Computed band gap and effective hole mass for crystals that contain zirconium

The following table holds band gap and effective hole mass of 7 crystals that contain zirconium, as computed with LDA in VASP. We take structures that were relaxed beforehand with PBE+D3(BJ), not with the method of these calculations. The mean atomic mass is not a calculated result. It follows directly from the formula.

| crystal | mean atomic mass (u) | band gap (eV) | hole mass (mₑ) |
|---|---|---|---|
| ZrGePb2O6 (Pmm2) | 67.4 | 2.08 | 0.5 |
| ZrHfSn2S8 (Pm) | 63.6 | 0.71 | 0.6 |
| ZrHf2S6 (P-3m1) | 71.2 | 0.61 | 0.6 |
| Zr2PtSnS8 (C2/m) | 62.7 | 0.48 | 0.5 |
| ZrPtS4 (P2/m) | 69.1 | 0.47 | 0.5 |
| ZrHf2Se3S3 (Cm) | 86.8 | 0.35 | 0.3 |
| ZrSn3S8 (P2/m) | 58.7 | 0.30 | 0.4 |

The effective hole mass and the band gap tend to rise together here: a larger effective hole mass usually comes with a larger band gap. Not every pair follows the pattern. For ZrHf2S6 and ZrGePb2O6, the effective hole masses are 0.6 mₑ and 0.5 mₑ, so ZrHf2S6 has the larger effective hole mass, yet the band gaps are 0.61 eV and 2.08 eV, and the band gap of ZrHf2S6 is the smaller one. For the band gap, ZrGePb2O6 leads the table with 2.08 eV, and ZrSn3S8 comes last with 0.30 eV.